## Crystals of three elements compared by Debye temperature, static permittivity, minimum optical phonon frequency and band gap

Below are 10 crystals of three elements with their Debye temperature, static permittivity, minimum optical phonon frequency and band gap, as calculated using the unnamed code with PBE.

| crystal | structure | elastic Debye temperature (K) | static relative permittivity | min. optical phonon at Γ (cm⁻¹) | band gap (eV) |
|---|---|---|---|---|---|
| Ga2HgS4 | I-4 | 245 | 12.28 | 52.2 | 1.55 |
| ZnAl2Se4 | I-4 | 273 | 9.22 | 80.4 | 2.15 |
| LiAgH2 | Pmn2_1 | 333 | 9.15 | 54.9 | 1.75 |
| GaCuO2 | P6_3/mmc | 463 | 10.77 | 52.6 | 0.78 |
| Sc4InN5 | C2/m | 729 | 51.00 | 123.2 | 0.77 |
| YAl2N3 | P-3m1 | 734 | 38.89 | 132.9 | 0.65 |
| Sc4GaN5 | C2/m | 766 | 62.76 | 106.0 | 0.47 |
| Si5GeN8 | Pm | 840 | 8.51 | 152.5 | 3.90 |
| Si9Ge3N16 | P1 | 841 | 8.62 | 151.5 | 3.73 |
| Si7SnC8 | Pm | 957 | 11.08 | 120.8 | 1.51 |

By and large, Debye temperature increases along with minimum optical phonon frequency across these crystals. One exception: ZnAl2Se4 has the higher minimum optical phonon frequency (80.4 cm⁻¹ against 52.6 cm⁻¹ for GaCuO2), yet its Debye temperature (273 K) is lower than that of GaCuO2 (463 K). Of all entries, Si7SnC8 has the highest Debye temperature at 957 K, while Ga2HgS4 has the lowest at 245 K.